Elastic constant C13, density, elastic constant C33 and Young's modulus of crystals that contain indium

The table below lists the elastic constant C13, density, elastic constant C33 and Young's modulus of 7 crystals that contain indium, all calculated with PBEsol in ABINIT.

```
crystal	structure	C13 (GPa)	density (g/cm³)	C33 (GPa)	Young's modulus (GPa)
ScInN2	P4/mmm	126.9	6.54	310	300
ScInN2	R-3m	101.3	6.57	358	278
Ga2InN3	I-4m2	137.8	6.47	238	213
ScGa2InO6	P-3m1	138.9	5.84	277	212
InBSbP	R3m	36.1	5.37	184	118
GaInBP3	P3m1	48.6	4.24	218	116
ScInN2	P3m1	114.7	5.32	112	113
```

Of the crystals in the table, ScInN2 (R-3m) has the highest density, at 6.57 g/cm³, and GaInBP3 has the lowest, at 4.24 g/cm³. Broadly speaking, where the Young's modulus is higher, the density is higher as well. Compared with ScInN2 (R-3m), ScInN2 (P4/mmm) has the higher Young's modulus (300 GPa against 278 GPa), yet its density of 6.54 g/cm³ is lower than the 6.57 g/cm³ of ScInN2 (R-3m). Compare InBSbP with GaInBP3. Their Young's modulus is almost identical, at 118 GPa and 116 GPa, yet the density is 5.37 g/cm³ for InBSbP and 4.24 g/cm³ for GaInBP3.